Calculated values of the mean nearest-neighbour distance, maximum zone-centre phonon frequency without LO shift, isotopically pure lattice thermal conductivity at 300 K and minimum optical phonon frequency for 6 crystals of three elements are summarized below. The calculations used r2SCAN as implemented in the unnamed code.

```
crystal    structure  mean nearest-neighbour distance (Å)  max. phonon at Γ, no LO shift (cm⁻¹)  lattice thermal conductivity at 300 K, single isotopes (W/(m K))  min. optical phonon at Γ (cm⁻¹)
Zn5Cd2Te7        R3m                                 2.67                                 195.8                                                                 6                               20
ZnCd2Se3        P3m1                                 2.55                                 219.3                                                                 5                               31
AlGa3Sb4        Amm2                                 2.66                                 324.4                                                                36                               46
Al3InAs4        Pmm2                                 2.48                                 377.6                                                                26                               65
CuBSe2         I-42d                                 2.16                                 578.6                                                                 8                               78
GaInO3           R32                                 2.03                                 646.7                                                                 9                              134
```

In general, the minimum optical phonon frequency is lower where the mean nearest-neighbour distance is larger, with some exceptions. Compared with ZnCd2Se3, AlGa3Sb4 has a larger mean nearest-neighbour distance (2.66 Å versus 2.55 Å) but a minimum optical phonon frequency that is higher (46 cm⁻¹ versus 31 cm⁻¹), contrary to the general tendency.